Values of volume per atom and density of states at the Fermi level were computed with PBEsol in the unnamed code for 9 crystals that contain cobalt. They are listed below. The mean atomic mass depends only on the formula and is therefore not a calculated result.

| crystal | structure | mean atomic mass (u) | volume per atom (Å³) | DOS at the Fermi level (states/eV per atom) |
|---|---|---|---|---|
| Y2MnCoPb2 | P-4m2 | 117.7 | 22.18 | 0.7 |
| CoIr3Sn4 | R3 | 138.8 | 16.75 | 0.2 |
| CoB | Pnma | 34.9 | 7.52 | 0.1 |
| Co4Ni4CN | P4/mmm | 49.7 | 10.02 | 1.6 |
| MnFeCo6 | P4/mmm | 58.0 | 10.26 | 1.7 |
| Co3Ni3Mo2 | Pmmm | 68.1 | 11.30 | 1.2 |
| La2TiCoO6 | Fm-3m | 48.1 | 11.37 | 0.2 |
| MgCoO2 | R-3m | 28.8 | 9.17 | 0.7 |
| CoNi3Si4 | R3 | 43.4 | 10.92 | 0.2 |

There is a tendency for the volume per atom to be larger in crystals whose mean atomic mass is higher. One exception is Co4Ni4CN. Its mean atomic mass is higher than that of CoNi3Si4 (49.7 u against 43.4 u), but its volume per atom, 10.02 Å³, is smaller than that of CoNi3Si4, 10.92 Å³. The volume per atom is largest for Y2MnCoPb2 (22.18 Å³) and smallest for CoB (7.52 Å³).